**Calculated densities of states near the Fermi level for crystals that contain tungsten**

For 8 crystals that contain tungsten, we calculated the densities of states near the Fermi level with HSE06 in the unnamed plane-wave code, and the results are gathered in the table below. The crystal structures used here had been relaxed beforehand with PBEsol. We should keep in mind that the mean atomic mass comes from the formula alone, not from the calculations.

```
crystal   structure  mean atomic mass (u)  DOS within 0.2 eV of the Fermi level (states/eV per atom)
RuW3N4         P3m1                  88.6                                                      0.485
SrNiWAs2      I-4m2                  96.0                                                      0.564
Nb7W         I4/mmm                 104.3                                                      1.005
TiTaWC3        Imm2                  74.8                                                      0.279
TiW3N4        P-6m2                  81.9                                                      0.278
TiW3N4         P3m1                  81.9                                                      0.354
W3MoN4         P3m1                  87.9                                                      0.509
VW3N4          P3m1                  82.3                                                      0.460
```

The density of states near the Fermi level ranges from 0.278 states/eV per atom for TiW3N4 (P-6m2) up to 1.005 states/eV per atom for Nb7W. There is a general tendency for the density of states near the Fermi level to be higher in crystals whose mean atomic mass is higher. Compare RuW3N4 with W3MoN4. Although the mean atomic mass of RuW3N4 (88.6 u) is higher than that of W3MoN4 (87.9 u), the density of states near the Fermi level of RuW3N4 (0.485 states/eV per atom) is lower than that of W3MoN4 (0.509 states/eV per atom). The mean density of states near the Fermi level is 0.304 states/eV per atom among the 3 crystals that contain titanium and 0.605 states/eV per atom among the rest.